Below are calculated elastic constant C44 and Young's modulus for 9 crystals of space group F-43m. The values come from PET-MAD-S 1.6+D3(BJ) calculations run in UPET. Unlike the other columns, the mean atomic mass does not come from the calculations but from the formula.

```
crystal    mean atomic mass (u)  C44 (GPa)  Young's modulus (GPa)
ZrSiO4                    30.55         24                     50
LiHfAlPd                  79.71         92                    164
LiTiAlPd                  47.05         97                    165
HfSiO4                    45.10         27                     57
TiSi4GeN8                 24.64        230                    440
Si4GePbN8                 36.02        226                    390
SiGe5N8                   35.95        249                    458
SnSiO4                    35.13         38                     66
LiZrAlPd                  57.89         83                    157
```

Sorting by elastic constant C44 gives the same order as sorting by Young's modulus, for every crystal in the table. These calculations do not show whether all of these crystals can be made. Some exist only on paper.